A table of volume per atom and density for crystals that contain titanium

We calculated the volume per atom and density of 9 crystals that contain titanium with PBE, using CP2K, and collected the results in the table.

```
crystal     structure  volume per atom (Å³)  density (g/cm³)
Ti2NbO6          C222                  21.6            2.435
Ti3CoSi8        Pm-3m                  16.5            3.574
Ti3VAl6Ni2       P2/m                  14.6            4.502
ZrTi3Si4         Pmm2                  15.8            4.547
Ti7C2N5          C2/m                   9.7            5.227
SrHfTi2O6      P4/mmm                  11.8            6.447
Ti3Nb2N5         R-3m                  10.1            6.585
BaSrTiPbO6      F-43m                  14.5            6.609
HfTiPb2O6        Pmm2                  13.8            8.843
```

Compare the volume per atom and density columns: a larger volume per atom tends to go with a lower density. One pair that goes against it is BaSrTiPbO6 (volume per atom 14.5 Å³, density 6.609 g/cm³) and Ti7C2N5 (volume per atom 9.7 Å³, density 5.227 g/cm³). BaSrTiPbO6 has the larger volume per atom, yet its density is higher.

BaSrTiPbO6 has the larger volume per atom, yet it is denser than Ti7C2N5. The reason is that its atoms are heavier on average, 58 u against 31 u, and density is mean atomic mass over volume per atom. The density ranges from 2.435 g/cm³ for Ti2NbO6 up to 8.843 g/cm³ for HfTiPb2O6.